## Tabulated density of states near the Fermi level, formation energy, density and mean nearest-neighbour distance of crystals of space group R3 that contain platinum

Listed below are 9 crystals of space group R3 that contain platinum together with their density of states near the Fermi level, formation energy, density and mean nearest-neighbour distance, as calculated with PBE using VASP.

| crystal | DOS within 0.2 eV of the Fermi level (states/eV per atom) | formation energy (eV/atom) | density (g/cm³) | mean nearest-neighbour distance (Å) |
|---|---|---|---|---|
| Ga4Ni3Pt | 0.33 | -0.46 | 10.0 | 2.4491 |
| Ni3PtSi4 | 0.40 | -0.37 | 8.1 | 2.3850 |
| In4Ni3Pt | 0.42 | -0.15 | 10.2 | 2.6663 |
| Al4Ni3Pt | 0.27 | -0.74 | 7.6 | 2.4477 |
| Co3PtSi3Ge | 0.46 | -0.41 | 9.0 | 2.3820 |
| Ni4PtSi3 | 0.49 | -0.44 | 8.8 | 2.3133 |
| Co3PtSi4 | 0.44 | -0.51 | 8.5 | 2.3639 |
| Zn4Ni3Pt | 0.49 | -0.21 | 9.9 | 2.4646 |
| Nb3AlPtMo3 | 1.23 | -0.26 | 10.0 | 2.5972 |

The highest density in the table belongs to In4Ni3Pt (10.2 g/cm³), the lowest to Al4Ni3Pt (7.6 g/cm³). The mean nearest-neighbour distance and the density tend to rise together: where the mean nearest-neighbour distance is larger, the density is mostly higher too.

One counterexample is Al4Ni3Pt, whose mean nearest-neighbour distance of 2.4477 Å is larger than that of Ni4PtSi3 (2.3133 Å). Its density of 7.6 g/cm³ is nevertheless lower than the 8.8 g/cm³ found for Ni4PtSi3. The series Al4Ni3Pt 7.6 g/cm³, Ga4Ni3Pt 10.0 g/cm³, In4Ni3Pt 10.2 g/cm³ differs in only one element, taken from successive rows of the same group. The density rises at each step. With a mean nearest-neighbour distance of 2.4491 Å for Ga4Ni3Pt and 2.4477 Å for Al4Ni3Pt, the two crystals are almost equal in this respect. Their density, however, is 10.0 g/cm³ and 7.6 g/cm³. The 4 crystals that contain silicon have a mean density of 8.6 g/cm³, while the others average 9.5 g/cm³. PBE usually gives volumes slightly larger than measured, and so densities slightly too low.